Each row holds one of 7 thallium-doped crystals. The columns give the distance to the site's neighbours and change in volume per atom, calculated with MACE-MPA-0+D3(BJ) in MACE.

| crystal | crystal structure | defect | mean distance to neighbours (Å) | change in volume (%) |
|---|---|---|---|---|
| K2TiF6 | P-3m1 | Tl-doped, cell of 27 atoms | 2.99 | 2.72 |
| Y2CdS4 | spinel | Tl-doped, cell of 28 atoms | 2.74 | 2.28 |
| InCuSe2 | I-42d | Tl-doped, cell of 32 atoms | 2.71 | 0.49 |
| Al4C3 | R-3m | Tl-doped, cell of 49 atoms | 2.11 | 1.95 |
| Cs2LiYCl6 | Fm-3m | Tl-doped, cell of 40 atoms | 3.62 | −1.09 |
| In3AgP2Se2 | P-4m2 | Tl-doped, cell of 32 atoms | 2.60 | 0.26 |
| CdCuAgSiS4 | I-4 | Tl-doped, cell of 32 atoms | 2.74 | 1.28 |

No clear link between the distance to the site's neighbours and the change in volume per atom appears in these data. The distance to the site's neighbours is almost equal for Tl-doped Y2CdS4 (2.74 Å) and Tl-doped InCuSe2 (2.71 Å). The change in volume per atom is 2.28 % for Tl-doped Y2CdS4 and 0.49 % for Tl-doped InCuSe2. The largest distance to the site's neighbours in the table belongs to Tl-doped Cs2LiYCl6, at 3.62 Å. The smallest belongs to Tl-doped Al4C3, at 2.11 Å.